Computed values of change in volume per atom and distance to the site's neighbours for point defects in crystals that contain tin

Calculated values of change in volume per atom and distance to the site's neighbours are given below for 10 point defects in crystals that contain tin. All were obtained with PBE using Quantum ESPRESSO 7.5.

\begin{tabular}{lrrrr}
\hline
crystal & crystal structure & defect & change in volume (\%) & mean distance to neighbours (Å) \\
\hline
HfTiSn2S8 & C2/m & Br-doped, cell of 24 atoms & 2.6 & 2.88 \\
Si2Ge3Sn & P3m1 & Sb-doped, cell of 36 atoms & 2.1 & 2.72 \\
IrSn2 & fluorite & 12.5\% Pt & 0.7 & 2.83 \\
Ge4Sn & R3m & Sb-doped, cell of 30 atoms & 0.6 & 2.69 \\
SnPb2O4 & P4\_2/mbc & Ta-doped, cell of 28 atoms & 0.4 & 2.03 \\
Si4Sn & R-3m & Ga-doped, cell of 30 atoms & 0.3 & 2.46 \\
GeSn2C & R3m & 25\% P & -0.5 & 2.60 \\
Si5Ge6Sn & P3m1 & 4.17\% C & -2.9 & 2.06 \\
GeSn4C3 & P-43m & 12.5\% Ga & -3.0 & 2.21 \\
ZnSnO2 & Pm & 25\% N & -5.0 & 2.09 \\
\hline
\end{tabular}

- The change in volume per atom ranges from −5.0 % for ZnSnO2 with 25% N to 2.6 % for Br-doped HfTiSn2S8.
- The change in volume per atom is mostly larger where the distance to the site's neighbours is larger.
- Against this trend, the change in volume per atom of GeSn4C3 with 12.5% Ga (−3.0 %) is smaller than that of Ta-doped SnPb2O4 (0.4 %), even though the distance to the site's neighbours of GeSn4C3 with 12.5% Ga (2.21 Å) is larger than that of Ta-doped SnPb2O4 (2.03 Å).
- The change in volume per atom is 0.4 % for Ta-doped SnPb2O4 and −2.9 % for Si5Ge6Sn with 4.17% C, a clear difference, even though the distance to the site's neighbours is almost the same (2.03 Å and 2.06 Å).